## On the minimum direct gaps of crystals of three elements

The table below lists the minimum direct gaps of 11 crystals of three elements, which I calculated with HSE06 in Quantum ESPRESSO. For the structures I relied on a prior relaxation with r2SCAN, a separate method from the one behind these numbers. The mean atomic mass in the table is not a result of the calculations. It follows directly from the formula.

| crystal | mean atomic mass (u) | minimum direct gap (eV) |
|---|---|---|
| NaCaF3 (cubic perovskite) | 24.01 | 7.25 |
| ScOF (P2_1/c) | 26.65 | 6.46 |
| HfZnO3 (R-3) | 58.37 | 5.76 |
| Li2PtH6 (Fm-3m) | 23.89 | 5.63 |
| CaTiO3 (R3c) | 27.19 | 4.50 |
| CdTiO3 (Pmc2_1) | 41.65 | 3.82 |
| BaTiO3 (cubic perovskite) | 46.64 | 3.27 |
| V2MoO8 (Cmm2) | 29.62 | 2.66 |
| MgCd2O3 (P3m1) | 49.52 | 1.44 |
| MgCd3O4 (P-4m2) | 53.19 | 1.35 |
| Ca2AuP (Heusler) | 77.03 | 0.65 |

If we sort the table by minimum direct gap, Ca2AuP comes at one end with 0.65 eV and NaCaF3 at the other with 7.25 eV. On the whole, crystals with a higher mean atomic mass have a smaller minimum direct gap, though the rule is not strict. I would point to HfZnO3 and V2MoO8 as a case that goes against this. Although HfZnO3 has the higher mean atomic mass (58.37 u, compared with 29.62 u), its minimum direct gap (5.76 eV) is larger than that of V2MoO8 (2.66 eV). Of the crystals in the table, 3 contain cadmium. Their mean minimum direct gap is 2.20 eV, against 4.52 eV for the remaining ones.